Results for crystals that contain nickel: shear modulus, elastic constant C44, density of states near the Fermi level and elastic constant C13

Each of the 17 crystals that contain nickel in the table has its shear modulus, elastic constant C44, density of states near the Fermi level and elastic constant C13 listed, as calculated with PBEsol in VASP.

| crystal | shear modulus (GPa) | C44 (GPa) | DOS within 0.2 eV of the Fermi level (states/eV per atom) | C13 (GPa) |
|---|---|---|---|---|
| InNiAg (P3m1) | 24.8 | 27 | 0.48 | 87 |
| NiIrGe (P4/nmm) | 31.7 | 10 | 0.89 | 203 |
| In2Ni3Au (P6/mmm) | 45.4 | 39 | 0.80 | 69 |
| ZnNiAu2 (P4/mmm) | 52.0 | 81 | 0.28 | 152 |
| Al3NiCuRu (P3m1) | 52.9 | 40 | 0.51 | 93 |
| TiNiSi2 (P4/mmm) | 53.2 | 54 | 0.48 | 118 |
| Ni2RuSi6 (P-3m1) | 53.5 | 53 | 0.26 | 112 |
| CdCoNiGe (P4mm) | 57.8 | 70 | 0.57 | 118 |
| NiCu2Hg (P4/mmm) | 58.3 | 76 | 0.31 | 129 |
| HfNiSi4 (R-3m) | 72.0 | 94 | 0.32 | 86 |
| TiNiSi4 (R-3m) | 80.8 | 108 | 0.34 | 73 |
| NbNi4 (I4/m) | 80.9 | 118 | 1.09 | 197 |
| NiRu2Si2Ge (P4/mmm) | 83.7 | 75 | 0.35 | 160 |
| TaAl3Ni2 (P4/mmm) | 88.0 | 129 | 0.38 | 140 |
| Mn2GaNiN (P4/mmm) | 93.7 | 65 | 0.57 | 120 |
| NiPtRu2 (P-6m2) | 107.5 | 82 | 1.25 | 207 |
| Al2NiRu (P4/mmm) | 108.8 | 116 | 0.35 | 126 |

The shear modulus and the elastic constant C44 tend to rise together: a higher shear modulus usually comes with a higher elastic constant C44. An exception appears with Mn2GaNiN (shear modulus 93.7 GPa, elastic constant C44 65 GPa) and HfNiSi4 (shear modulus 72.0 GPa, elastic constant C44 94 GPa): the crystal with the higher shear modulus, Mn2GaNiN, has the lower elastic constant C44. The shear modulus ranges from 24.8 GPa for InNiAg up to 108.8 GPa for Al2NiRu.